**Table of density and elastic constant C13 for crystals of four elements**

The table below lists 12 crystals of four elements with their density and elastic constant C13, all calculated with PET-MAD-S 1.6 in UPET. One limit to keep in mind: calculations of this kind do not show whether a crystal can be made, and some of these exist only on paper.

```
crystal	density (g/cm³)	C13 (GPa)
Al2InAsP4 (P3m1)	3.43	39.4
GaBAsP (P3m1)	4.61	47.7
Al2InSb2As (I-4m2)	4.68	40.0
Mg2Cu2AsP (P-6m2)	4.80	32.7
Ti2VCN2 (P3m1)	5.49	177.4
Ga4BSb3As2 (R3m)	5.52	29.1
GeSn2Te2Se (P3m1)	5.97	20.0
Ga2InAsN2 (P3m1)	6.09	71.2
Hf4Te3SeS4 (R3m)	6.67	20.1
Tl2CuAgTe4 (I-4)	6.82	38.6
HfNbCN (P3m1)	10.80	129.4
Hf2TaNbN4 (P3m1)	12.91	94.2
```

Of all the crystals listed, Hf2TaNbN4 has the highest density at 12.91 g/cm³, while Al2InAsP4 has the lowest at 3.43 g/cm³. The density does not follow the elastic constant C13 in any obvious way here. If we take only the 3 crystals that contain hafnium, the mean density is 10.13 g/cm³. For the rest it is 5.27 g/cm³.